We calculated the Fermi velocity and density of states near the Fermi level of 16 crystals of three elements with SCAN, using VASP, and collect the values below. Before these calculations, all structures were relaxed with a different method, r2SCAN. The mean atomic mass is not a result of the calculations. It follows directly from the formula.

\begin{tabular}{lrrrr}
\hline
crystal & structure & mean Fermi velocity (×10⁵ m/s) & mean atomic mass (u) & DOS within 0.2 eV of the Fermi level (states/eV per atom) \\
\hline
LaPtSn & half-Heusler & 1.68 & 150.9 & 1.87 \\
NbTeS & R3m & 1.84 & 84.2 & 1.07 \\
Nb2AlCu & Pmmm & 4.28 & 69.1 & 0.55 \\
GaInSb2 & P4/mmm & 9.32 & 107.0 & 0.55 \\
VMoC2 & R-3m & 5.35 & 42.7 & 0.55 \\
In2TeS & R-3m & 7.13 & 97.3 & 0.50 \\
Al2TeS & R-3m & 7.50 & 53.4 & 0.45 \\
Co2ReGe & Heusler & 4.36 & 94.2 & 0.44 \\
Ga2TeS & R-3m & 8.56 & 74.8 & 0.42 \\
Cu2AuSb & F-43m & 5.31 & 111.5 & 0.42 \\
TaWN2 & Imm2 & 5.58 & 98.2 & 0.33 \\
ZrHfN2 & P-3m1 & 4.32 & 74.4 & 0.32 \\
MgGaCu2 & I-4m2 & 8.99 & 55.3 & 0.29 \\
Al2RhRu & Heusler & 9.04 & 64.5 & 0.26 \\
Zn2CuAg & P4/mmm & 12.54 & 75.5 & 0.23 \\
MgZn2Cu & P4/mmm & 12.16 & 54.7 & 0.22 \\
\hline
\end{tabular}

No crystal in the table exceeds the density of states near the Fermi level of LaPtSn, and none falls below that of MgZn2Cu. As the Fermi velocity grows, the density of states near the Fermi level tends to fall, though not in every case. GaInSb2 and ZrHfN2 go against this tendency. GaInSb2 has the higher Fermi velocity (9.32 ×10⁵ m/s against 4.32 ×10⁵ m/s), yet its density of states near the Fermi level, 0.55 states/eV per atom, is higher than that of ZrHfN2, 0.32 states/eV per atom. Going down the group in the series Al2TeS 0.45 states/eV per atom, Ga2TeS 0.42 states/eV per atom, In2TeS 0.50 states/eV per atom, the density of states near the Fermi level changes direction along the way.